Calculations with PBEsol, run in the unnamed plane-wave code, supplied the formation energy, density and volume per atom of the 13 crystals of space group Pmm2 collected in the table below. Unlike the other columns, the mean atomic mass needs no calculation of this kind, since it comes straight from the formula.

```
crystal,mean atomic mass (u),formation energy (eV/atom),density (g/cm³),volume per atom (Å³)
Zr4TeO7,50.37,-3.043,5.9,14.061
Hf3TiO8,59.28,-3.370,9.2,10.694
Hf3SnO8,65.18,-3.036,9.7,11.120
Hf3Nb5N8,69.50,-1.502,10.7,10.784
Ba2TaBiO6,76.06,-2.494,7.3,17.364
Ge7Sn,78.39,0.023,5.4,24.235
Cs2Sn2Br3Cl3,84.93,-1.426,3.9,35.947
Ba10Al10InBi,89.41,-0.381,4.8,31.237
Ga2InBSb4,94.01,0.150,5.8,26.960
Si5Pb3,95.25,0.356,6.0,26.560
RbKAg8Te3Se3,100.45,-0.268,6.7,24.808
GaIn3Sb3As,106.80,-0.099,5.6,31.427
CdPbSeS,107.66,-0.407,5.7,31.217
```

Broadly speaking, a higher mean atomic mass goes hand in hand with a higher formation energy in this table. Not every crystal follows suit. Although CdPbSeS exceeds Ge7Sn in mean atomic mass, with 107.66 u against 78.39 u, its formation energy of −0.407 eV/atom is lower than that of Ge7Sn, which is 0.023 eV/atom. At one end of the range stands Si5Pb3, whose formation energy of 0.356 eV/atom is the highest here. At the other end is Hf3TiO8, with −3.370 eV/atom.

It is worth keeping in mind that such calculations do not reveal whether every one of these crystals can be synthesised. Some are known only as theoretical structures.